The table below gives calculated density, formation energy and volume per atom for 9 crystals of space group Pm that contain selenium, obtained with PBE+D3(BJ) as implemented in VASP 6.6.1.

```json
[
  {"crystal": "In2SbAsTe5Se", "density (g/cm³)": 6.62, "formation energy (eV/atom)": -0.1832, "volume per atom (Å³)": 28.679},
  {"crystal": "In2Sb2Te3Se3", "density (g/cm³)": 6.15, "formation energy (eV/atom)": -0.2091, "volume per atom (Å³)": 29.510},
  {"crystal": "Sn4Te5SeS2", "density (g/cm³)": 6.34, "formation energy (eV/atom)": -0.2142, "volume per atom (Å³)": 27.431},
  {"crystal": "GeSn3Se7S", "density (g/cm³)": 5.75, "formation energy (eV/atom)": -0.3222, "volume per atom (Å³)": 24.410},
  {"crystal": "Sb8Se3S9", "density (g/cm³)": 5.16, "formation energy (eV/atom)": -0.3535, "volume per atom (Å³)": 24.125},
  {"crystal": "GaIn3Se4", "density (g/cm³)": 5.41, "formation energy (eV/atom)": -0.4849, "volume per atom (Å³)": 28.000},
  {"crystal": "Ti4TeSe6S", "density (g/cm³)": 5.33, "formation energy (eV/atom)": -0.9747, "volume per atom (Å³)": 21.404},
  {"crystal": "Hf4Te2Se5S", "density (g/cm³)": 7.72, "formation energy (eV/atom)": -1.0805, "volume per atom (Å³)": 25.034},
  {"crystal": "ZrVSe2S2", "density (g/cm³)": 5.00, "formation energy (eV/atom)": -1.1020, "volume per atom (Å³)": 20.167}
]
```

As a rule, though not without exception, a higher formation energy is accompanied by a larger volume per atom in this set. GeSn3Se7S and GaIn3Se4 go against this tendency. The formation energy of GeSn3Se7S is higher (-0.3222 eV/atom compared with -0.4849 eV/atom), but its volume per atom, at 24.410 Å³, is smaller than the 28.000 Å³ of GaIn3Se4.

Likewise, Sb8Se3S9 has a higher formation energy than Hf4Te2Se5S (-0.3535 eV/atom versus -1.0805 eV/atom), whilst its volume per atom is smaller (24.125 Å³ versus 25.034 Å³). The highest formation energy in the table belongs to In2SbAsTe5Se (-0.1832 eV/atom), and the lowest to ZrVSe2S2 (-1.1020 eV/atom).